# Films with (010) faces: calculated minimum direct gap and ionisation energy

Below we give the minimum direct gap and ionisation energy for 9 films with (010) faces, as calculated with r2SCAN+D3(BJ) in the unnamed plane-wave code.

```
crystal         crystal structure    film  minimum direct gap (eV)  ionisation energy (eV)
BaSe2(010)                   C2/c  12.0 Å                      1.0                    4.14
GaIn2AsP2(010)                 Cc   6.2 Å                      1.2                    5.44
Sc4AlGaN6(010)               C2/m   9.2 Å                      1.3                    3.51
Al2GaAsP2(010)               Imm2   9.8 Å                      1.5                    5.64
MgZnO2(010)                  C2/m   6.0 Å                      1.5                    5.05
Ba3MoO6(010)                 C2/m   6.0 Å                      2.9                    4.33
Nb2O5(010)                   Pmmn   6.4 Å                      3.2                    6.08
SiGeO4(010)                  Cmmm   6.1 Å                      3.4                    8.33
ScTaO4(010)                  P2/c  17.0 Å                      4.6                    7.32
```

SiGeO4(010) has the highest ionisation energy in the table (8.33 eV), and Sc4AlGaN6(010) has the lowest ionisation energy (3.51 eV). The ionisation energy and the minimum direct gap follow a common trend: where the ionisation energy is higher, the minimum direct gap is usually larger too. Compared with Ba3MoO6(010), GaIn2AsP2(010) has a higher ionisation energy (5.44 eV against 4.33 eV), yet a smaller minimum direct gap (1.2 eV against 2.9 eV), contrary to the trend. The 5 crystals that contain oxygen have a mean ionisation energy of 6.22 eV, and the remaining ones a mean ionisation energy of 4.68 eV.